The table lists ionisation energy and mean nearest-neighbour distance for 14 films that contain mercury, calculated with r2SCAN in VASP.

```
crystal          crystal structure    film  ionisation energy (eV)  mean nearest-neighbour distance (Å)
KHgSe(001)                    C2/m  21.7 Å                     3.4                                2.942
Hg2TeSe(11-20)                 R3m   9.1 Å                     5.3                                2.659
ZnHgSeS(11-20)                 R3m   4.0 Å                     6.0                                2.355
Zn2HgTe3(11-20)               P3m1   4.4 Å                     5.5                                2.607
CdHg4S5(100)                  Imm2   8.3 Å                     5.9                                2.487
MgHgTeSe(11-20)                R3m   6.7 Å                     5.5                                2.628
HgCdTe2(11-20)                P3m1   4.6 Å                     5.6                                2.753
Cd4HgS5(11-20)                 R3m   4.1 Å                     6.1                                2.465
MgHgSe2(11-20)                 R3m   6.4 Å                     5.9                                2.549
HgS(10-10)                wurtzite  14.4 Å                     5.7                                2.517
ZnHgSe2(11-20)                P3m1   8.3 Å                     5.9                                2.463
MgHg2S3(11-20)                P3m1   4.1 Å                     6.1                                2.420
Hg2TeS(11-20)                  R3m   8.8 Å                     5.4                                2.573
ZnCdHgTe3(010)                Imm2   6.7 Å                     5.3                                2.714
```

On the whole, the mean nearest-neighbour distance is smaller where the ionisation energy is higher. Compared with Hg2TeS(11-20), HgCdTe2(11-20) has the higher ionisation energy (5.6 eV against 5.4 eV), yet its mean nearest-neighbour distance of 2.753 Å is larger than the 2.573 Å of Hg2TeS(11-20).